# Band gaps for crystals of space group Pmn2_1 that contain oxygen

We calculated the band gaps of 9 crystals of space group Pmn2_1 that contain oxygen at the r2SCAN level with VASP. The values are listed in the table below. Prior to these calculations, the geometries were optimised with PBEsol. The mean atomic mass requires no calculation, being determined by the composition of each crystal.

```
crystal    mean atomic mass (u)  band gap (eV)
OsSnO                     108.3            0.6
RbNaLi2O2                  25.7            2.1
MgZnO2                     30.4            2.4
HfWO5                      63.2            1.0
VTeO                       64.8            0.0
CdSeO4                     42.6            2.8
FeHO2                      22.2            0.0
CdSO4                      34.7            4.0
MgCuO2                     30.0            0.0
```

No clear relation between the band gap and the mean atomic mass is apparent in this table.